**Crystals that contain tin compared by band gap and effective electron mass**

This table brings together 12 crystals that contain tin and their band gap and effective electron mass. The numbers come from GLLB-SC calculations run in GPAW 26.7.0. Before these calculations, all structures were relaxed with rev-vdW-DF2. The mean atomic mass is included for reference and follows from the formula alone.

| crystal | structure | band gap (eV) | electron mass (mₑ) | mean atomic mass (u) |
|---|---|---|---|---|
| PtSn3Se8 | C2/m | 0.830 | 0.367 | 99 |
| Sn2SeS | P2_1/m | 1.072 | 0.220 | 87 |
| PtSnS4 | P-3m1 | 1.229 | 0.438 | 74 |
| CdSnO2 | Aem2 | 1.415 | 0.977 | 66 |
| CdSnO2 | P4/nmm | 1.645 | 0.531 | 66 |
| ZnSnO2 | Aem2 | 2.702 | 0.557 | 54 |
| SnPbO3 | P4mm | 2.862 | 0.307 | 75 |
| GeSn3O4 | C2/m | 2.950 | 0.448 | 62 |
| CdSnF4 | R-3m | 3.590 | 0.611 | 51 |
| SnBr2 | Pnma | 3.904 | 1.024 | 93 |
| SnPbCl4 | C2/m | 4.301 | 0.850 | 78 |
| Sn2S3O12 | R-3 | 4.396 | 2.215 | 31 |

The band gap ranges from 0.830 eV for PtSn3Se8 up to 4.396 eV for Sn2S3O12. The band gap and the effective electron mass mostly go up together in this table: a larger band gap usually comes with a larger effective electron mass. GeSn3O4 goes against this: its band gap is larger than that of CdSnO2 (Aem2) (2.950 eV against 1.415 eV), yet its effective electron mass is smaller (0.448 mₑ against 0.977 mₑ).